### Calculated work function, density of states near the Fermi level and mean nearest-neighbour distance for films that contain magnesium

The table below lists the work function, density of states near the Fermi level and mean nearest-neighbour distance of 7 films that contain magnesium, calculated with AM05 in SIESTA 5.4.2.

| crystal | crystal structure | film | work function (eV) | DOS within 0.2 eV of the Fermi level (states/eV per atom) | mean nearest-neighbour distance (Å) |
|---|---|---|---|---|---|
| Mg3Zn5Al2(100) | – | 8 Å, Al at the surface | 4.1 | 0.391 | 2.691 |
| Mg3Zn5In2(100) | – | 8 Å, In at the surface | 3.8 | 0.333 | 2.745 |
| Mg3Zn5Cd2(100) | – | 8 Å, Cd at the surface | 3.7 | 0.358 | 2.731 |
| Li2Mg(0001) | – | 15 Å, Mg at the surface | 3.3 | 0.519 | 3.049 |
| MgZn(100) | – | 8 Å, Mg at the surface | 2.9 | 0.368 | 2.739 |
| La2MgCd(110) | – | 11 Å, Mg at the surface | 2.2 | 1.090 | 3.294 |
| CaMg(11-20) | R-3m | 3.7 Å | 1.8 | 0.961 | 3.380 |

- Of all entries, La2MgCd(110) had the highest density of states near the Fermi level (1.090 states/eV per atom) and Mg3Zn5In2(100) the lowest (0.333 states/eV per atom).
- In most cases, the crystals with the larger work function showed the lower density of states near the Fermi level.
- Against the tendency, Mg3Zn5Al2(100) shows a larger work function than Mg3Zn5Cd2(100) (4.1 eV vs. 3.7 eV), while its density of states near the Fermi level is higher (0.391 states/eV per atom vs. 0.358 states/eV per atom).